## The Poisson's ratio, density and shear modulus of crystals that contain sodium

The table lists 17 crystals that contain sodium with their Poisson's ratio, density and shear modulus. All values were calculated with SevenNet-0 in SevenNet 0.13.0.

\begin{tabular}{lrrrr}
\hline
crystal & structure & Poisson's ratio & density (g/cm³) & shear modulus (GPa) \\
\hline
NaMgPt4 & P-6 & 0.396 & 14.220 & 30.6 \\
NaTa2Ag3Sb2O12 & R3 & 0.312 & 7.697 & 72.4 \\
Na4Ta3SbO12 & P-1 & 0.204 & 6.538 & 88.5 \\
Na2TaSbO6 & P2\_1/c & 0.209 & 6.186 & 90.1 \\
NaLaSn2O6 & Imm2 & 0.324 & 6.177 & 53.5 \\
Na4Ta3NbO12 & Im-3m & 0.277 & 6.016 & 99.7 \\
Na2CuW2O8 & P-1 & 0.299 & 6.009 & 26.0 \\
NaCrTe2 & R-3m & 0.291 & 5.148 & 16.3 \\
Na2ZnSnO4 & C2/m & 0.290 & 5.113 & 50.1 \\
NaLaZr2O6 & P4/mmm & 0.312 & 5.078 & 69.6 \\
KNaGa2O4 & P1 & 0.312 & 4.653 & 48.9 \\
Na2FeCoO4 & P-3m1 & 0.325 & 4.279 & 37.3 \\
NaAuC2N2 & R-3 & 0.339 & 4.045 & 8.3 \\
NaLi3I4 & Pm-3m & 0.286 & 3.912 & 8.3 \\
Na3I2Cl & C2/c & 0.281 & 3.223 & 8.4 \\
Na2YS2F & Cmmm & 0.319 & 2.754 & 22.0 \\
Na3ICl2 & C2/c & 0.265 & 2.737 & 10.1 \\
\hline
\end{tabular}

At the top of the range in density is NaMgPt4, with 14.220 g/cm³. At the bottom is Na3ICl2, with 2.737 g/cm³. The density and the shear modulus tend to rise together. A higher density usually comes with a higher shear modulus.

An exception to the trend: NaMgPt4 has a higher density than Na4Ta3NbO12 (14.220 g/cm³ against 6.016 g/cm³), but a lower shear modulus (30.6 GPa against 99.7 GPa). Likewise, NaCrTe2 and Na2FeCoO4 run against the tendency. For NaCrTe2, the density is 5.148 g/cm³ and the shear modulus is 16.3 GPa. For Na2FeCoO4, the values are 4.279 g/cm³ and 37.3 GPa. So NaCrTe2 has the higher density but the lower shear modulus. Na2TaSbO6 and NaLaSn2O6 have nearly the same density, 6.186 g/cm³ and 6.177 g/cm³. Their shear moduli differ clearly, with 90.1 GPa against 53.5 GPa. Of the crystals in the table, 3 contain iodine. They average 3.291 g/cm³ in density. The remaining crystals average 5.994 g/cm³.

These calculations do not show whether all of these crystals can be made. Some exist only on paper.